The table below lists the mean nearest-neighbour distance and formation energy of 8 crystals that contain silicon, calculated with PBEsol in Quantum ESPRESSO.

```
crystal	mean nearest-neighbour distance (Å)	formation energy (eV/atom)
Ba3VGa3Si2O14 (P321)	1.847	-2.62
Zr4Ta4SiCN4 (C222)	2.176	-0.93
CoNiSi2 (Pmc2_1)	2.254	-0.60
Mo5SiB2 (I4/mcm)	2.291	-0.46
TiW2Si5Ge (I4mm)	2.618	-0.44
BaSrCd4Si4 (Cm)	2.736	-0.20
SiC (Pnnm)	1.742	0.09
Si3Ge2C (I-4m2)	2.184	0.36
```

Within this table, formation energy cannot be predicted from mean nearest-neighbour distance in any evident way. The smallest mean nearest-neighbour distance is obtained for SiC (1.742 Å) and the largest mean nearest-neighbour distance for BaSrCd4Si4 (2.736 Å).